Using HSE06 as implemented in the unnamed code, we computed the density and density of states near the Fermi level of 9 crystals that contain titanium, and the table shows them side by side.

| crystal | structure | density (g/cm³) | DOS within 0.2 eV of the Fermi level (states/eV per atom) |
|---|---|---|---|
| TiTa2W | Heusler | 14.5 | 1.14 |
| TiNbMo2 | F-43m | 8.6 | 0.92 |
| Ti3Ru2W | P4/mmm | 9.9 | 0.46 |
| Ti2N | I4_1/amd | 4.9 | 0.27 |
| TiAl5Co | P4/mmm | 3.8 | 0.26 |
| Ti2VC3 | Immm | 5.3 | 0.24 |
| TiWSi2Ge2 | F222 | 8.2 | 0.21 |
| HfTiC2 | R-3m | 9.2 | 0.10 |
| TiW2CN2 | Cm | 12.8 | 0.05 |

No other crystal in the table reaches the density of TiTa2W, 14.5 g/cm³, and none falls below that of TiAl5Co, 3.8 g/cm³. There is no obvious trend linking density of states near the Fermi level to density among these crystals. The 4 crystals that contain tungsten have a mean density of 11.3 g/cm³, against 6.4 g/cm³ for the rest.